Computed density of states near the Fermi level and work function for films with (010) faces that contain molybdenum

The values in the table are the density of states near the Fermi level and work function of 18 films with (010) faces that contain molybdenum, each calculated with PBEsol in Quantum ESPRESSO.

\begin{tabular}{lrrrr}
\hline
crystal & crystal structure & film & DOS within 0.2 eV of the Fermi level (states/eV per atom) & work function (eV) \\
\hline
Ti3MoN2(010) & Imm2 & 8.3 Å & 0.846 & 3.65 \\
Ti3MoCN(010) & Imm2 & 8.4 Å & 0.840 & 3.69 \\
Al4RuMo(010) & Cmmm & 16.9 Å & 0.638 & 3.84 \\
Mo2C(010) & Pbcn & 9.0 Å & 0.698 & 4.24 \\
VMo2Si5Ge(010) & Cm & 6.8 Å & 0.733 & 4.26 \\
WMo3Si8(010) & Immm & 3.9 Å & 1.095 & 4.45 \\
NbW2Mo2(010) & Fmmm & 4.5 Å & 1.013 & 4.55 \\
TiMo2(010) & P2\_1/m & 11.0 Å & 1.015 & 4.56 \\
WMo(010) & Cmmm & 4.4 Å & 1.059 & 4.56 \\
W2MoSi5Ge(010) & Cm & 4.6 Å & 0.530 & 4.56 \\
NbMo(010) & Cmmm & 9.1 Å & 0.898 & 4.57 \\
NbMo2(010) & Fmmm & 11.3 Å & 0.731 & 4.59 \\
W2Mo3(010) & Fmmm & 4.4 Å & 1.082 & 4.59 \\
Nb2WMo(010) & Cmmm & 9.1 Å & 0.922 & 4.64 \\
TaW2Mo(010) & – & 9 Å, Mo at the surface & 0.703 & 4.66 \\
TaMo(010) & – & 14 Å, Ta at the surface & 0.766 & 4.75 \\
V2Cr3Mo5(010) & – & 11 Å, V at the surface & 0.875 & 4.77 \\
Nb2WMo3(010) & Cmm2 & 6.8 Å & 0.964 & 4.80 \\
\hline
\end{tabular}

In this table, the density of states near the Fermi level and the work function showed no clear relation to each other. The density of states near the Fermi level ranged from 0.530 states/eV per atom for W2MoSi5Ge(010) to 1.095 states/eV per atom for WMo3Si8(010).